For 12 crystals that contain nickel, we report the net spin moments per atom as obtained from calculations with SCAN, run in VASP. The crystal structures used here had already been relaxed with PBE before these calculations were run. The column with the mean atomic mass is taken from the formula of each crystal rather than from the calculations.

| crystal | net moment per atom (μB) | mean atomic mass (u) |
|---|---|---|
| Ni2SO (R-3m) | 0.000 | 41.36 |
| Fe3Ni (Cu3Au type) | 2.278 | 56.56 |
| FeNi3 (P-6m2) | 1.273 | 57.98 |
| FeNi3 (Cu3Au type) | 1.332 | 57.98 |
| Al4CoNi2Pt (P4mm) | 0.091 | 59.92 |
| CoNi2Cu3 (Pmmm) | 0.480 | 61.16 |
| TmNi2Si2 (I4/mmm) | 0.362 | 68.50 |
| V4Co3Ni5Sn4 (P-43m) | 0.817 | 71.80 |
| Ni5Pt (Pmmm) | 0.734 | 81.42 |
| Ni3Pt (Cu3Au type) | 0.738 | 92.79 |
| CoNiCuPt (P4mm) | 0.690 | 94.06 |
| Fe2CoNi2Pt3 (Pmm2) | 1.419 | 109.16 |

The net spin moment per atom ranges from 0.000 μB for Ni2SO up to 2.278 μB for Fe3Ni. In this table, the net spin moment per atom and the mean atomic mass show no clear relation to each other. Taken together, the 4 crystals in the table that contain iron reach a mean net spin moment per atom of 1.575 μB, while the others average 0.489 μB.